This table gives degree of spin polarisation near the Fermi level, mean nearest-neighbour distance and formation energy for 18 crystals of two elements. The values are not measured. They were calculated with r2SCAN, using the unnamed code.

```
crystal              degree of spin polarisation (%)  mean nearest-neighbour distance (Å)  formation energy (eV/atom)
MnCo3 (Cu3Au type)                                59                               2.5511                      -0.002
Al3Mo (Cu3Au type)                                 9                               2.7740                      -0.160
TiAg3 (P6_3/mmc)                                  38                               2.8827                       0.140
Al2Co (CdI2 type)                                 25                               2.4529                      -0.169
CoW7 (Cmmm)                                       15                               2.6993                       0.108
ThFe2 (I4/mmm)                                    59                               2.6454                       0.442
TiAl5 (R32)                                       38                               2.7517                      -0.215
TmMg3 (Cu3Au type)                                73                               3.3170                       0.048
VO2 (rutile)                                     100                               1.9096                      -2.625
Mn2C (I4/mcm)                                     18                               2.1667                       0.270
Au7Mo (Im-3m)                                     44                               2.8489                       0.242
Fe7Co (Fm-3m)                                     71                               2.5647                       0.087
EuSn3 (Cu3Au type)                                22                               3.3632                      -0.471
AuIr (WC type)                                    30                               2.7706                       0.450
FeNi (Pmma)                                       51                               2.4700                      -0.066
Fe7Cu (Fm-3m)                                     69                               2.5684                       0.110
ErAl2 (cubic Laves)                               49                               2.9102                      -0.592
Al3Fe4 (I4/mmm)                                   22                               2.5040                      -0.193
```

The mean nearest-neighbour distance does not follow the degree of spin polarisation near the Fermi level in any clear way for these crystals. Among these crystals, the degree of spin polarisation near the Fermi level ranges from 9 % for Al3Mo to 100 % for VO2.